## Calculated gap between filled and empty levels and maximum atomic spin moment of nickel-doped crystals

Listed below are the calculated gap between filled and empty levels and maximum atomic spin moment of 7 nickel-doped crystals. The calculations were done with r2SCAN in GPAW 26.7.0.

| crystal | crystal structure | defect | gap between filled and empty levels (eV) | max. spin moment of an atom (μB) |
|---|---|---|---|---|
| SiS2 | I-42d | Ni-doped, cell of 24 atoms | 0.5 | 0.986 |
| MgZn2CdO4 | Amm2 | Ni-doped, cell of 32 atoms | 0.5 | 1.657 |
| Cu2O | Pn-3m | Ni-doped, cell of 24 atoms | 0.5 | 0.639 |
| AlAs | zinc blende | Ni-doped, cell of 32 atoms | 0.2 | 1.335 |
| LaFe2BiO6 | R3 | Ni-doped, cell of 30 atoms | 0.0 | 3.943 |
| InCuO2 | R-3m | Ni-doped, cell of 28 atoms | 0.0 | 1.032 |
| CdGeP2 | I-42d | Ni-doped, cell of 32 atoms | 0.0 | 0.842 |

At the two ends of the range in maximum atomic spin moment are Ni-doped LaFe2BiO6, with 3.943 μB, and Ni-doped Cu2O, with 0.639 μB. We find no clear connection between the maximum atomic spin moment and the gap between filled and empty levels for these crystals.